# Crystals that contain cadmium: band gap, effective hole mass and effective electron mass

Listed below are 9 crystals that contain cadmium with their band gap, effective hole mass and effective electron mass, as obtained from AM05 calculations in VASP. These calculations were performed on structures that had already been relaxed at the PBEsol level. No calculation is required for the mean atomic mass, which is fixed by the formula.

```
crystal        structure  mean atomic mass (u)  band gap (eV)  hole mass (mₑ)  electron mass (mₑ)
MgZnCd4Te4Se2       P3m1                100.64          0.561            0.22                 0.1
Zn2Cd2TeSe2S          P3                 84.15          0.953            0.26                 0.1
Cd4TeS3               Cm                 84.18          0.477            0.26                 0.1
MgCd2Te2Se          P3m1                 97.22          0.651            0.26                 0.1
MgCd2Se2S         Cmc2_1                 73.19          1.491            0.41                 0.1
CdPb2Te3              C2                151.60          0.662            0.28                 0.2
Mg2ZnCdO4           P4mm                 36.30          0.678            0.67                 0.3
HfCd2SnO6             R3                 61.80          2.008            2.41                 0.3
HfZnCdSnO6            R3                 57.10          2.272            2.12                 0.3
```

The effective electron mass and the effective hole mass largely increase together: the larger the effective hole mass, the larger the effective electron mass in most cases. Against this tendency, the effective electron mass of MgCd2Se2S (0.1 mₑ) is smaller than that of CdPb2Te3 (0.2 mₑ), even though the effective hole mass of MgCd2Se2S (0.41 mₑ) is larger than that of CdPb2Te3 (0.28 mₑ). Of all entries, HfCd2SnO6 has the largest effective hole mass, at 2.41 mₑ, and MgZnCd4Te4Se2 the smallest, at 0.22 mₑ.